For 16 point defects in crystals that contain germanium, we calculated the distance to the site's neighbours and maximum gap near the Fermi level with PBEsol, using the unnamed plane-wave code, and gathered the results in the table.

```
crystal,crystal structure,defect,mean distance to neighbours (Å),max. gap near the Fermi level (eV)
Al6Ge5,R-3c,"Si-doped, cell of 66 atoms",2.57,0.36
Ti2Pt2SiGe,P-4m2,"25% Ta, −0.75% biaxial strain in the (001) plane",2.53,0.92
ZnCu2GeS4,I-42m,"In-doped, cell of 40 atoms",2.49,0.41
Ag2GeS3,Cmc2_1,"Sn-doped, cell of 36 atoms",2.43,0.31
SiGe4,I-4m2,"P-doped, cell of 30 atoms",2.42,0.21
Ge,P6_3/mmc,"Fe-doped, cell of 48 atoms",2.27,0.28
MgGeAs2,I-42d,"Ni-doped, cell of 32 atoms",2.26,0.32
MgZnGe2O6,R3,"Bi-doped, cell of 40 atoms",2.23,2.32
Mg2GeO4,spinel,"Se-doped, cell of 56 atoms",2.19,1.63
CaTiGeO5,C2/c,"Bi-doped, cell of 32 atoms",2.10,1.35
SiGe3O8,C2,"In-doped, cell of 48 atoms",2.02,3.40
Ge2SnO6,C2,"Ag-doped, cell of 36 atoms",2.00,1.31
TiSiGeSnO8,Imm2,"N-doped, cell of 36 atoms",1.97,0.93
SiGeSn2O8,Imm2,"Al-doped, cell of 48 atoms",1.92,1.90
GeO2,Pbcn,"B-doped, cell of 24 atoms",1.87,1.77
Al2SiGeO7,Cm,7.14% F,1.72,1.82
```

Of all the crystals here, Si-doped Al6Ge5 has the largest distance to the site's neighbours (2.57 Å) and Al2SiGeO7 with 7.14% F the smallest (1.72 Å). A larger distance to the site's neighbours mostly comes with a smaller maximum gap near the Fermi level. Not every crystal fits. Bi-doped MgZnGe2O6 has a distance to the site's neighbours of 2.23 Å and N-doped TiSiGeSnO8 one of 1.97 Å, so the distance to the site's neighbours of Bi-doped MgZnGe2O6 is larger. Yet the maximum gap near the Fermi level of Bi-doped MgZnGe2O6 is larger: 2.32 eV against 0.93 eV. Split the table in two. The 9 crystals that contain oxygen average 2.00 Å in distance to the site's neighbours, the others 2.42 Å.